**Table of gap between filled and empty levels and maximum atomic spin moment for point defects in crystals that contain oxygen**

Below are the gap between filled and empty levels and maximum atomic spin moment of 15 point defects in crystals that contain oxygen, all computed with HSE06 using VASP. Before these calculations, the crystal structures had been relaxed with r2SCAN.

| crystal | crystal structure | defect | gap between filled and empty levels (eV) | max. spin moment of an atom (μB) |
|---|---|---|---|---|
| BiFeO3 | R3c | As-doped, cell of 40 atoms | 1.89 | 4.133 |
| Ba3Nb2O8 | R-3m | Sn-doped, cell of 26 atoms | 0.00 | 0.301 |
| MgIn2O4 | spinel | In vacancy, cell of 27 atoms | 0.00 | 0.439 |
| Mn2CrO4 | C2/c | N-doped, cell of 28 atoms | 1.83 | 4.472 |
| HfWO5 | Cc | Nb-doped, cell of 28 atoms | 1.87 | 0.677 |
| BaTiO3 | P4mm | 12.5% Mg | 0.00 | 0.213 |
| TiO2 | P6_422 | 16.7% F | 0.84 | 0.499 |
| La2MgCoO6 | R-3 | Ir-doped, cell of 40 atoms | 0.00 | 1.474 |
| SrTa2O6 | P4/mmm | Sr interstitial, cell of 37 atoms | 0.00 | 0.000 |
| Ba6Ni5O15 | R32 | Pt-doped, cell of 26 atoms | 2.17 | 1.698 |
| PbTiO3 | P4mm | Te-doped, cell of 40 atoms | 0.27 | 0.288 |
| MgAl2O4 | spinel | P-doped, cell of 56 atoms | 0.78 | 0.328 |
| SiGeSn2O8 | Immm | P-doped, cell of 24 atoms | 1.48 | 0.427 |
| LiTaO3 | R3c | Al-doped, cell of 40 atoms | 1.62 | 0.531 |
| CuBiSeO | P4/nmm | Co-doped, cell of 32 atoms | 0.51 | 1.921 |

Mean gap between filled and empty levels: 0.26 eV for the 3 crystals that contain magnesium, 1.04 eV for the others. On the whole, the gap between filled and empty levels is larger where the maximum atomic spin moment is larger. Ir-doped La2MgCoO6 and P-doped MgAl2O4 are an exception. With 1.474 μB against 0.328 μB, Ir-doped La2MgCoO6 has the larger maximum atomic spin moment, yet its gap between filled and empty levels of 0.00 eV is smaller than the 0.78 eV of P-doped MgAl2O4. Co-doped CuBiSeO and Al-doped LiTaO3 are another exception: Co-doped CuBiSeO has the larger maximum atomic spin moment (1.921 μB against 0.531 μB), but its gap between filled and empty levels is smaller (0.51 eV against 1.62 eV).